We calculated static permittivity, birefringence and mean nearest-neighbour distance for 8 crystals of space group P6_3/mmc. The runs used PBEsol in VASP. Results are in the table.

```
crystal	static relative permittivity	birefringence, extraordinary less ordinary index	mean nearest-neighbour distance (Å)
KBr	4.0	0.05	3.22
CsLiS	9.8	0.14	2.82
YGaO3	24.8	-0.01	1.99
CsInO2	12.9	-0.07	2.43
AlAgS2	10.2	0.24	2.35
CsMgBr3	9.1	0.01	2.88
LaAgO2	11.7	-0.07	2.11
AlInO3	10.3	-0.05	1.94
```

In most cases, a larger mean nearest-neighbour distance goes with a lower static permittivity. CsInO2 and AlInO3 go against this. CsInO2 has the larger mean nearest-neighbour distance (2.43 Å against 1.94 Å), yet its static permittivity is higher: 12.9 against 10.3.